## Density of states near the Fermi level and work function of films with (001) faces

Below are calculated values of the density of states near the Fermi level and work function for 13 films with (001) faces, obtained with rev-vdW-DF2 in VASP. Before the calculations, the structures were relaxed with a different method, PBE.

<table>
<tr><th>crystal</th><th>crystal structure</th><th>film</th><th>DOS within 0.2 eV of the Fermi level (states/eV per atom)</th><th>work function (eV)</th></tr>
<tr><td>HfN(001)</td><td>rock salt</td><td>13.6 Å</td><td>0.3</td><td>2.715</td></tr>
<tr><td>NaHg(001)</td><td>Cmcm</td><td>10.7 Å</td><td>0.4</td><td>3.032</td></tr>
<tr><td>Nb4N5(001)</td><td>I4/m</td><td>6.4 Å</td><td>0.4</td><td>3.423</td></tr>
<tr><td>AlNi3Si2(001)</td><td>–</td><td>8 Å, Al at the surface</td><td>0.4</td><td>4.197</td></tr>
<tr><td>Zn2Al5(001)</td><td>C2/m</td><td>8.3 Å</td><td>0.4</td><td>4.314</td></tr>
<tr><td>Al2Ga(001)</td><td>Immm</td><td>17.4 Å</td><td>0.5</td><td>4.350</td></tr>
<tr><td>AuSn4(001)</td><td>Ccce</td><td>13.3 Å</td><td>0.6</td><td>4.426</td></tr>
<tr><td>NiSi(001)</td><td>–</td><td>8 Å, Si at the surface</td><td>0.5</td><td>4.695</td></tr>
<tr><td>RhGe(001)</td><td>Pnma</td><td>9.7 Å</td><td>0.6</td><td>4.723</td></tr>
<tr><td>Ge3S2O4(001)</td><td>–</td><td>9 Å, S at the surface</td><td>0.1</td><td>4.816</td></tr>
<tr><td>RhSe2(001)</td><td>Pa-3</td><td>12.2 Å</td><td>0.4</td><td>4.969</td></tr>
<tr><td>Ge3Se2O4(001)</td><td>–</td><td>9 Å, Se at the surface</td><td>0.4</td><td>5.161</td></tr>
<tr><td>VO2(001)</td><td>P4_2/mnm</td><td>4.3 Å</td><td>0.4</td><td>5.196</td></tr>
</table>

The work function is largest for VO2(001) (5.196 eV) and smallest for HfN(001) (2.715 eV). Within this table, the density of states near the Fermi level and the work function show no clear relation to each other. The mean work function is 5.058 eV among the 3 crystals that contain oxygen and 4.084 eV among those that do not.